Crystals of space group Pmm2: calculated density of states near the Fermi level and volume per atom

The table lists the density of states near the Fermi level and volume per atom of 13 crystals of space group Pmm2, calculated with PBEsol in VASP.

| crystal | DOS within 0.2 eV of the Fermi level (states/eV per atom) | volume per atom (Å³) |
|---|---|---|
| NiRu3 | 1.0 | 12.69 |
| Co5Re3 | 1.0 | 12.00 |
| Ni2WMo | 0.8 | 12.82 |
| Zr2NbVSi4 | 0.7 | 15.93 |
| ZrVMo2Si4 | 0.6 | 14.97 |
| Cu5AgPtIr | 0.5 | 12.87 |
| V2SiSnH2 | 0.5 | 11.03 |
| Sc2ZnAuGe2 | 0.4 | 17.26 |
| PtIrSi2 | 0.4 | 14.00 |
| Al5NiAg2 | 0.4 | 15.22 |
| Al3Ir | 0.2 | 14.35 |
| AlInAsN | 0.2 | 18.15 |
| KGaSO | 0.1 | 20.22 |

The data show a tendency for the density of states near the Fermi level to be lower in crystals whose volume per atom is larger. Comparing Zr2NbVSi4 with PtIrSi2 gives a counterexample. The volume per atom of Zr2NbVSi4 (15.93 Å³) exceeds that of PtIrSi2 (14.00 Å³), while the density of states near the Fermi level of Zr2NbVSi4 (0.7 states/eV per atom) is higher than that of PtIrSi2 (0.4 states/eV per atom). The volume per atom of KGaSO, 20.22 Å³, is the largest volume per atom in the set. At the other end lies V2SiSnH2, with 11.03 Å³.